Mean nearest-neighbour distance, band gap and work function for a set of films that contain scandium

Given below are mean nearest-neighbour distance, band gap and work function of 13 films that contain scandium, as calculated with PBEsol using Quantum ESPRESSO 7.5.

```
crystal,crystal structure,film,mean nearest-neighbour distance (Å),band gap (eV),work function (eV)
ScBC(11-20),P6_3/mmc,8.7 Å,1.891,0.000,3.51
YSc2(11-20),R-3m,6.7 Å,3.129,0.000,3.05
ScN(001),rock salt,11.2 Å,2.184,0.000,3.58
Sc2V(11-20),P-6m2,11.7 Å,2.768,0.000,3.78
YSc(11-20),WC type,6.9 Å,3.218,0.000,3.01
ScTaPt2(010),Amm2,5.8 Å,2.615,0.000,3.90
Sc2InN3(001),Immm,4.8 Å,2.225,0.000,3.71
Ca3Sc2Si5(001),–,"10 Å, Sc at the surface",2.677,0.000,3.77
YSc4N5(110),I4/mmm,9.1 Å,2.185,0.000,3.31
Sc2In(11-20),P6_3/mmc,7.5 Å,2.962,0.000,3.89
ScSi(001),Cmcm,7.3 Å,2.551,0.000,3.69
Sc3In2N5(100),C2/m,4.7 Å,2.053,0.000,3.95
Sc2AlIn3Sb2N4(010),–,"10 Å, Sb at the surface",2.249,0.000,4.75
```

In this table, the work function does not follow the mean nearest-neighbour distance in any clear way. The mean nearest-neighbour distance of Sc2InN3(001) (2.225 Å) is close to that of Sc2AlIn3Sb2N4(010) (2.249 Å). Their work function, however, is 3.71 eV and 4.75 eV respectively. Of all entries, YSc(11-20) has the largest mean nearest-neighbour distance (3.218 Å) and ScBC(11-20) the smallest (1.891 Å).